## C-axis phonon-limited resistivity at 300 K, density and electron–phonon coupling constant for crystals that contain molybdenum

Below are the c-axis phonon-limited resistivity at 300 K, density and electron–phonon coupling constant of 10 crystals that contain molybdenum, each obtained from an r2SCAN calculation in the unnamed code.

| crystal | c-axis phonon-limited resistivity at 300 K (μΩ cm) | density (g/cm³) | electron–phonon coupling λ |
|---|---|---|---|
| VMo2SiC4 (P3m1) | 323.15 | 5.59 | 0.64 |
| TiAlMoC (P6_3mc) | 75.49 | 5.67 | 0.34 |
| VMoSiC (P3m1) | 78.31 | 6.55 | 0.82 |
| V3MoN4 (P-6m2) | 8.74 | 7.12 | 0.13 |
| MoB2 (I4_1/amd) | 55.96 | 7.51 | 1.55 |
| NbMo5 (P4/mmm) | 5.88 | 9.91 | 0.32 |
| TaNb2Mo3 (P4/mmm) | 5.66 | 10.88 | 0.28 |
| TaCo6Mo (P-6m2) | 12.82 | 11.48 | 0.25 |
| Rh5Mo (P-62m) | 12.68 | 12.14 | 0.39 |
| TaW5Mo2 (I4/mmm) | 4.70 | 16.71 | 0.23 |

VMo2SiC4 sits at the bottom in density with 5.59 g/cm³. TaW5Mo2 sits at the top with 16.71 g/cm³. In most cases, the c-axis phonon-limited resistivity at 300 K is lower where the density is higher. Compare TaCo6Mo and V3MoN4: density 11.48 g/cm³ against 7.12 g/cm³, c-axis phonon-limited resistivity at 300 K 12.82 μΩ cm against 8.74 μΩ cm. Despite the higher density, TaCo6Mo has the higher c-axis phonon-limited resistivity at 300 K. The density of VMo2SiC4 and of TiAlMoC is almost equal, 5.59 g/cm³ against 5.67 g/cm³. The c-axis phonon-limited resistivity at 300 K is not: 323.15 μΩ cm against 75.49 μΩ cm.